Calculated values only: Debye temperature, refractive index and longitudinal speed of sound of 16 crystals that contain oxygen, obtained with VASP at the PBE level.

| crystal | elastic Debye temperature (K) | long-wavelength refractive index | longitudinal speed of sound (km/s) |
|---|---|---|---|
| SrTiO3 (cubic perovskite) | 669.0 | 2.521 | 7.9 |
| HfTiPb2O6 (P4mm) | 310.2 | 2.504 | 4.3 |
| LiTaO3 (R3c) | 509.0 | 2.253 | 5.7 |
| Yb4S3O (Pm-3m) | 297.9 | 2.249 | 4.1 |
| TaSbO5 (Pm) | 438.4 | 2.177 | 6.4 |
| Li2TaSbO6 (R3) | 596.2 | 2.155 | 6.6 |
| LaTaGe2O8 (I-4m2) | 447.8 | 2.140 | 6.3 |
| Sr3CaPtO6 (R-3c) | 405.9 | 2.133 | 5.3 |
| Ca2TaAlO6 (P4/mmm) | 634.6 | 2.130 | 7.6 |
| ZrSiN2O (Cc) | 496.6 | 2.089 | 7.4 |
| ZrHfO4 (I-4m2) | 365.7 | 2.063 | 6.1 |
| Mg2ZrGeO6 (R3) | 597.0 | 2.014 | 7.3 |
| Mg2HfGeO6 (R3) | 543.0 | 1.978 | 6.5 |
| Na8S3O (Pm-3m) | 348.4 | 1.877 | 5.2 |
| Li6CdO4 (P4_2/nmc) | 482.2 | 1.854 | 6.1 |
| Mg2GeO4 (P-3m1) | 575.9 | 1.774 | 6.9 |

The longitudinal speed of sound and the refractive index do not follow each other in any clear way here.